We calculated the entropy at 298 K and longitudinal speed of sound of 10 crystals of space group R-3m with r2SCAN, using VASP. The results are listed below.

```
crystal	entropy at 298 K (J/(K·mol of atoms))	longitudinal speed of sound (km/s)
Zr2AlB6	12.7	9.7
ZrAl2B6	13.9	9.4
CoPdO2	15.9	6.7
CoPtO2	16.6	6.0
Cu	31.7	5.1
Rh	32.6	6.0
Ir	36.7	5.3
GaSb	38.1	4.1
ScInTe2	46.6	3.4
InBiTe2	53.4	3.0
```

There is a tendency for the longitudinal speed of sound to be lower when the entropy at 298 K is higher. The tendency does not hold for Rh and Cu. Although Rh has a higher entropy at 298 K (32.6 J/(K·mol of atoms) against 31.7 J/(K·mol of atoms)), its longitudinal speed of sound of 6.0 km/s is higher than the 5.1 km/s of Cu. The longitudinal speed of sound ranges from 3.0 km/s for InBiTe2 to 9.7 km/s for Zr2AlB6.